Calculated maximum atomic spin moment and gap between filled and empty levels for phosphorus-doped crystals

We calculated maximum atomic spin moment and gap between filled and empty levels for 10 phosphorus-doped crystals with PBEsol, using Quantum ESPRESSO. The table gives the results.

| crystal | crystal structure | defect | max. spin moment of an atom (μB) | gap between filled and empty levels (eV) |
|---|---|---|---|---|
| CsAgO | I4/mmm | P-doped, cell of 36 atoms | 0.275 | 0.489 |
| Al2O3 | C2/m | P-doped, cell of 60 atoms | 0.281 | 0.366 |
| SrTiO3 | P4/mmm | P-doped, +1% biaxial strain in the (001) plane, cell of 30 atoms | 0.324 | 0.175 |
| C | – | P-doped, sheet, cell of 32 atoms | 0.052 | 0.137 |
| MgTiO3 | C2/m | P-doped, cell of 30 atoms | 0.223 | 0.058 |
| GeO2 | P4_2/mnm | P-doped, cell of 24 atoms | 0.357 | 0.000 |
| NaCrS2 | R-3m | P-doped, −3% biaxial strain in the (0001) plane, cell of 28 atoms | 2.601 | 0.000 |
| LiCrO2 | R-3m | P-doped, cell of 28 atoms | 2.349 | 0.000 |
| LaSc2RuO6 | R3 | P-doped, cell of 40 atoms | 0.688 | 0.000 |
| SnO2 | P4_2/mnm | P-doped, cell of 24 atoms | 0.381 | 0.000 |

A larger maximum atomic spin moment generally goes with a smaller gap between filled and empty levels in this set. One exception is P-doped CsAgO compared with P-doped C: its maximum atomic spin moment is larger (0.275 μB against 0.052 μB), but its gap between filled and empty levels is larger (0.489 eV against 0.137 eV). A further deviation concerns P-doped Al2O3 and P-doped MgTiO3. Although P-doped Al2O3 has the larger maximum atomic spin moment (0.281 μB, compared with 0.223 μB for P-doped MgTiO3), its gap between filled and empty levels is larger, at 0.366 eV compared with 0.058 eV for P-doped MgTiO3.